Using UPET with PET-OMat-S, we computed elastic constant C13 and elastic constant C33 for 15 crystals that contain calcium. The values follow.

```
crystal     structure  C13 (GPa)  C33 (GPa)
CaMnI2F2         R-3m          7      22.03
Ca2SbI           P3m1         15      48.19
Na4Ca2CS2      P4/mmm         15      31.73
CaYbMg4         P-6m2         20      61.15
BaCaLi2As2      P-3m1         24      62.95
CaLi3MnP3         R-3         27      84.67
CaMgSi2Ge2        R3m         28      88.59
CaPbTe2          R-3m         28      58.44
CaGeP2           P3m1         30     111.24
Ca2AgAuP2       P-6m2         35      81.53
Ca2Hg3Ge         R-3m         35      64.73
SrCaO2         P4/mmm         50     178.96
CaIr2As2       I4/mmm         55      78.86
Ca2TiNiO6      P4/mmm         72     261.12
CaZrPt6B         P4mm        145     233.13
```

A higher elastic constant C13 mostly goes with a higher elastic constant C33. An exception: CaIr2As2 has the higher elastic constant C13 (55 GPa against 30 GPa for CaGeP2) but a lower elastic constant C33 (78.86 GPa against 111.24 GPa). The elastic constant C13 spans from 7 GPa for CaMnI2F2 to 145 GPa for CaZrPt6B.